Using the unnamed code at the r2SCAN level, we obtain the maximum gap near the Fermi level and maximum shift of a host atom of 13 hydrogen interstitials, listed in the table.

| crystal | crystal structure | defect | max. gap near the Fermi level (eV) | max. shift of a host atom (Å) |
|---|---|---|---|---|
| K6Si2O7 | P2_1/c | H interstitial, cell of 31 atoms | 3.3 | 0.22 |
| Ga3AlAs4 | P-43m | H interstitial, cell of 65 atoms | 1.1 | 0.45 |
| CdTe | zinc blende | H interstitial, cell of 33 atoms | 1.1 | 0.65 |
| GaInCdSe4 | I-4 | H interstitial, cell of 36 atoms | 1.5 | 0.40 |
| AlN | zinc blende | H interstitial, cell of 55 atoms | 3.9 | 0.14 |
| WO3 | Cmcm | H interstitial, cell of 33 atoms | 1.5 | 0.01 |
| Al2SbAs | R3m | H interstitial, cell of 29 atoms | 1.0 | 0.48 |
| CsHgF3 | P4/mmm | H interstitial, +2% biaxial strain in the (001) plane, cell of 31 atoms | 1.1 | 0.34 |
| Al4Ga4As3P5 | Cm | H interstitial, cell of 33 atoms | 1.2 | 0.39 |
| GaInSbP | P222_1 | H interstitial, cell of 33 atoms | 0.2 | 0.66 |
| FeS2 | Pnnm | H interstitial, cell of 49 atoms | 1.3 | 0.09 |
| ScGaN2 | P-4m2 | H interstitial, cell of 33 atoms | 2.3 | 0.21 |
| AlGa2InO6 | Cm | H interstitial, cell of 31 atoms | 2.5 | 0.25 |

The maximum gap near the Fermi level is largest for the H interstitial in AlN, at 3.9 eV, and smallest for the H interstitial in GaInSbP, at 0.2 eV. In most cases a larger maximum gap near the Fermi level comes with a smaller maximum shift of a host atom.

A case that does not fit is the comparison of the H interstitial in AlGa2InO6 (maximum gap near the Fermi level 2.5 eV, maximum shift of a host atom 0.25 Å) with the H interstitial in FeS2 (maximum gap near the Fermi level 1.3 eV, maximum shift of a host atom 0.09 Å), where the larger maximum gap near the Fermi level is accompanied by a larger maximum shift of a host atom. The H interstitial in K6Si2O7 and the H interstitial in WO3 contradict the tendency too. The maximum gap near the Fermi level is 3.3 eV for the H interstitial in K6Si2O7 and 1.5 eV for the H interstitial in WO3, so the H interstitial in K6Si2O7 has the larger maximum gap near the Fermi level, yet the maximum shift of a host atom of the H interstitial in K6Si2O7, at 0.22 Å, is larger than the value of 0.01 Å for the H interstitial in WO3. Grouping the 3 crystals that contain oxygen gives a mean maximum gap near the Fermi level of 2.4 eV. Outside this group the mean is 1.5 eV.